**Calculated band gap, density and mean nearest-neighbour distance for crystals that contain gallium**

For this exercise we calculated the band gap, density and mean nearest-neighbour distance of 11 crystals that contain gallium with r2SCAN, using the unnamed plane-wave code, and collected the results in the table. The mean atomic mass is included for comparison. It is taken from the formula and does not depend on the calculations.

```
crystal            band gap (eV)  density (g/cm³)  mean nearest-neighbour distance (Å)  mean atomic mass (u)
HfZn3AlGa2 (C2/m)           0.00              7.2                                 2.75                    77
Na2Ga3 (I4/mmm)             0.24              3.7                                 2.74                    51
GaSi3 (Fm-3m)               0.00              4.2                                 2.71                    38
AlGaCuAgTe4 (I-4)           0.45              5.6                                 2.62                    97
AlGa3Sb3As (Amm2)           0.00              5.1                                 2.57                    85
AlGaIn4As6 (Cm)             0.50              5.3                                 2.52                    84
GaInAs2 (Amm2)              0.34              5.4                                 2.51                    84
Ga2SbAs (Pmn2_1)            0.34              5.4                                 2.50                    84
Sc3Ga2N5 (I4/mmm)           0.84              5.3                                 2.16                    34
TaGaO4 (I-4m2)              2.96              7.2                                 1.97                    52
Ga3InN4 (Pm)                1.36              6.4                                 1.96                    48
```

Of the crystals in the table, HfZn3AlGa2 has the largest mean nearest-neighbour distance, 2.75 Å, and Ga3InN4 has the smallest, 1.96 Å. In most cases, the crystal with the larger band gap has the smaller mean nearest-neighbour distance. A counterexample is found in Na2Ga3 and AlGa3Sb3As: 0.24 eV against 0.00 eV in band gap, so Na2Ga3 has the larger band gap, but 2.74 Å against 2.57 Å in mean nearest-neighbour distance, so its mean nearest-neighbour distance is larger. Keep in mind that these calculations say nothing about whether every one of these crystals can actually be made. Some are known only from calculations.